We calculated the band gap, formation energy and mean nearest-neighbour distance of 17 crystals that contain magnesium with PBEsol in the unnamed plane-wave code. The results are collected in the table.

```
crystal               band gap (eV)  formation energy (eV/atom)  mean nearest-neighbour distance (Å)
CaLaMg4 (F-43m)                0.00                     -0.1101                                 3.24
MgRh (CsCl type)               0.00                     -0.3806                                 2.67
Mg4Al3In (R-3m)                0.00                      0.0193                                 3.00
La6MgZn (P4/mmm)               0.00                     -0.0414                                 3.44
Mg3InC (Pm-3m)                 0.00                      0.1331                                 2.41
Sr2CaMgCu4Sb4 (C2/m)           0.00                     -0.5629                                 2.75
MgCu3Se2S2 (P3m1)              0.00                     -0.4236                                 2.28
MgAuSn (P6_3mc)                0.00                     -0.3633                                 2.75
MgZn2N2 (P-3m1)                0.30                     -0.2610                                 2.08
Mg6Te5Se (C2/m)                0.52                     -0.8893                                 2.85
MgZn2Cd3Te6 (P31m)             1.06                     -0.4473                                 2.70
MgMoPb2O6 (I4/m)               1.42                     -1.8633                                 2.07
Mg4CdSe2S3 (R3m)               2.06                     -1.1841                                 2.48
Mg2TiSnO6 (Pmm2)               2.34                     -2.2898                                 1.93
SrMgO4 (P2_1/c)                2.70                     -1.8136                                 1.73
MgCN2 (P6_3/mmc)               3.55                     -0.6615                                 1.47
MgP2O6 (C2/m)                  4.98                     -2.2547                                 1.59
```

Mg3InC shows the highest formation energy in the table, 0.1331 eV/atom, while Mg2TiSnO6 shows the lowest, -2.2898 eV/atom. Crystals with a larger band gap mostly have a lower formation energy. MgZn2N2 and Sr2CaMgCu4Sb4 run against this tendency. The band gap is 0.30 eV for MgZn2N2 and 0.00 eV for Sr2CaMgCu4Sb4, but the formation energy of MgZn2N2, -0.2610 eV/atom, is higher than that of Sr2CaMgCu4Sb4, -0.5629 eV/atom. The 4 crystals that contain oxygen have a mean formation energy of -2.0554 eV/atom. For the others, the mean is -0.3979 eV/atom.